# Worked example: formation energy and density of crystals of four elements

The table below lists the formation energy and density of 11 crystals of four elements, all calculated with vdW-DF2 in VASP.

| crystal | structure | formation energy (eV/atom) | density (g/cm³) |
|---|---|---|---|
| ZrTa3Al2C2 | P3m1 | -0.55 | 9.37 |
| ZrNb3Al2C2 | P3m1 | -0.57 | 5.82 |
| Mg3ZnC4N8 | R-3m | -0.69 | 2.72 |
| ZrHf3Al2C2 | P3m1 | -0.71 | 8.31 |
| Mg3ZnSe2S2 | Cmm2 | -1.41 | 2.98 |
| Mg3ZnSe2S2 | Pm | -1.41 | 2.98 |
| Cs2Rb2Br2O | I4/mmm | -1.68 | 3.35 |
| Rb2K2Br2O | I4/mmm | -1.78 | 2.90 |
| Rb2Li2Br2O | I4/mmm | -1.80 | 3.32 |
| Sr2LaNbO6 | Fm-3m | -3.33 | 4.95 |
| Sr2ScNbO6 | Fm-3m | -3.53 | 4.83 |

Comparing density with formation energy, we find no clear relation between the two in this table. If we pick out the 3 crystals that contain zirconium, their mean density is 7.83 g/cm³, compared with 3.50 g/cm³ for the remaining ones. The density ranges from 2.72 g/cm³ for Mg3ZnC4N8 up to 9.37 g/cm³ for ZrTa3Al2C2.